For 6 crystals of space group P-3m1 that contain platinum, the volume per atom, maximum atomic spin moment and formation energy given below were calculated with PBE using VASP.

| crystal | volume per atom (Å³) | max. spin moment of an atom (μB) | formation energy (eV/atom) |
|---|---|---|---|
| ZrTi6Co3Pt18 | 15.1 | 1.00 | -0.78 |
| Ti7Ni6Pt15 | 14.4 | 0.00 | -0.75 |
| Mn7Zn6Pt15 | 15.0 | 3.83 | -0.28 |
| NiCu3Pt2 | 13.3 | 0.71 | -0.07 |
| Fe2Ni9Pt | 11.5 | 2.93 | -0.07 |
| Fe5Pt | 12.8 | 2.79 | 0.08 |

Among the crystals listed, ZrTi6Co3Pt18 has the largest volume per atom, at 15.1 Å³, and Fe2Ni9Pt the smallest volume per atom, at 11.5 Å³. As the volume per atom increases, the formation energy tends to decrease. One departure from the trend concerns Mn7Zn6Pt15 and Ti7Ni6Pt15. The volume per atom is 15.0 Å³ for Mn7Zn6Pt15 and 14.4 Å³ for Ti7Ni6Pt15, while the formation energy is -0.28 eV/atom and -0.75 eV/atom respectively, so the formation energy of Mn7Zn6Pt15 is higher.

Calculations with PBE typically overestimate volumes somewhat, which leads to densities slightly below measured ones.